The table covers 19 films that contain indium. Their work function, density of states near the Fermi level and surface energy were not measured but calculated, using PBE as implemented in Quantum ESPRESSO 7.5.

```
crystal          crystal structure    film  work function (eV)  DOS within 0.2 eV of the Fermi level (states/eV per atom)  surface energy (J/m²)
InCd3(10-10)                  R-3m   5.8 Å               3.942                                                       0.38                  0.352
In2Ir(010)                    Fddd  10.0 Å               4.252                                                       0.58                  0.914
Sc2In(11-20)              P6_3/mmc   5.1 Å               3.552                                                       1.93                  1.090
InNi2Sn(110)               Heusler   6.7 Å               4.439                                                       0.59                  0.613
In2AgSn(110)                P4/mmm   4.7 Å               4.208                                                       0.60                  0.410
LiInAg2(110)               Heusler   4.7 Å               3.691                                                       0.61                  0.659
InAg3(100)                    C2/m  15.1 Å               4.217                                                       0.30                  0.576
MgIn3(100)                  I4/mmm  11.5 Å               3.970                                                       0.40                  0.428
La2InNi2(101)               P4/mbm   5.2 Å               2.632                                                       0.96                  0.938
YInP2(11-20)                  R-3m   6.0 Å               4.160                                                       0.64                  0.994
In4AuIr(11-20)                R-3m   4.6 Å               4.074                                                       0.56                  0.697
In3Sn2(110)                   C2/m   9.2 Å               3.926                                                       0.41                  0.314
InCuAuSb(11-20)               P3m1   4.3 Å               4.353                                                       0.68                  0.600
InBi(100)                   P4/nmm  14.9 Å               4.033                                                       0.44                  0.391
In2B(001)                     Pnnm   9.5 Å               4.117                                                       0.43                  0.703
In4Sn(010)                    C2/m   5.3 Å               3.978                                                       0.52                  0.366
InCuAu(001)                   Cmcm   4.5 Å               4.416                                                       0.41                  0.736
ScNbInC(10-10)              P6_3mc   8.4 Å               3.515                                                       0.77                  2.033
LiInO(110)                  P4/mmm  10.7 Å               4.037                                                       0.18                  0.373
```

The highest density of states near the Fermi level in the table belonged to Sc2In(11-20) (1.93 states/eV per atom), the lowest to LiInO(110) (0.18 states/eV per atom). In most pairs of crystals, the one with the higher surface energy also had the higher density of states near the Fermi level. An example that did not follow was InCuAu(001) against In2AgSn(110). The surface energy was 0.736 J/m² for InCuAu(001) and 0.410 J/m² for In2AgSn(110), yet the density of states near the Fermi level of InCuAu(001) (0.41 states/eV per atom) was lower than that of In2AgSn(110) (0.60 states/eV per atom). Another exception was found for In2Ir(010), which had a higher surface energy than InCuAuSb(11-20) (0.914 J/m² and 0.600 J/m²) but a density of states near the Fermi level that was lower (0.58 states/eV per atom and 0.68 states/eV per atom).